For 8 crystals of space group Cm, band gap, Debye temperature and Young's modulus were calculated with PBEsol in the unnamed code and are tabulated below.

```
crystal	band gap (eV)	elastic Debye temperature (K)	Young's modulus (GPa)
Sc3AlBN5	0.71	751.29	243.18
TaW2CN2	0.00	606.76	625.09
Sc2GeSnO7	3.52	448.36	120.22
AlGaInAsP2	0.96	356.48	100.30
Al2BSb2As	0.26	351.78	105.80
ZnInCuSe3	0.00	242.08	64.92
Mg3Be2CdTe6	2.07	207.09	44.46
GeSn2Te3Se	0.00	165.71	38.73
```

Sorting by the band gap gives no clear trend in the Debye temperature.